**Log entry: density, formation energy and volume per atom of crystals that contain germanium**

Table of density, formation energy and volume per atom for 14 crystals that contain germanium. The calculations were done in VASP 6.6.1 with SCAN. Mean atomic mass comes straight from the formula, not from the calculations.

| crystal | structure | density (g/cm³) | mean atomic mass (u) | formation energy (eV/atom) | volume per atom (Å³) |
|---|---|---|---|---|---|
| GeSn | P-3m1 | 5.5 | 95.7 | 0.05 | 28.794 |
| Ge6Te5Se | Cm | 6.1 | 96.1 | −0.07 | 26.134 |
| Ge7Pb | P3m1 | 5.9 | 89.5 | 0.11 | 24.978 |
| Ge2Sn2Se3S | R-3m | 5.7 | 81.5 | −0.26 | 23.844 |
| SiGe | zinc blende | 3.9 | 50.4 | 0.03 | 21.331 |
| Si5Ge3 | Cmm2 | 3.5 | 44.8 | 0.02 | 20.966 |
| Hf4NiPt3Ge4 | R3m | 12.6 | 137.4 | −1.17 | 18.062 |
| Ti2SiGe | Pmma | 4.7 | 49.1 | −0.44 | 17.207 |
| WMoSi2Ge2 | Cm | 9.5 | 80.2 | −0.20 | 14.073 |
| Si3Ge2C3 | Cmm2 | 4.1 | 33.2 | 0.36 | 13.348 |
| Ge3N4 | I-43d | 5.8 | 39.1 | −0.12 | 11.248 |
| SiGeSn2O8 | Pmmm | 6.2 | 38.8 | −2.00 | 10.392 |
| SiGe2C5 | I-42m | 4.9 | 29.2 | 0.47 | 9.848 |
| Si2GeSnO8 | Cmmm | 5.6 | 31.3 | −2.33 | 9.197 |

Roughly speaking, mean atomic mass follows volume per atom: a larger volume per atom mostly goes with a higher mean atomic mass. Not every pair follows it. For Ge7Pb the volume per atom is 24.978 Å³ and for Hf4NiPt3Ge4 it is 18.062 Å³, but the mean atomic mass of Ge7Pb (89.5 u) is lower than that of Hf4NiPt3Ge4 (137.4 u). Si5Ge3 and WMoSi2Ge2 are another exception: Si5Ge3 has the larger volume per atom (20.966 Å³ against 14.073 Å³), yet its mean atomic mass is lower than that of WMoSi2Ge2 (44.8 u against 80.2 u). The 8 crystals that contain silicon have a mean volume per atom of 14.545 Å³. For the others the mean is 22.177 Å³. The volume per atom of GeSn is largest in the table at 28.794 Å³, while that of Si2GeSnO8 is smallest at 9.197 Å³.

Calculations of this kind don't show whether all of these crystals can be made, and some exist only on paper.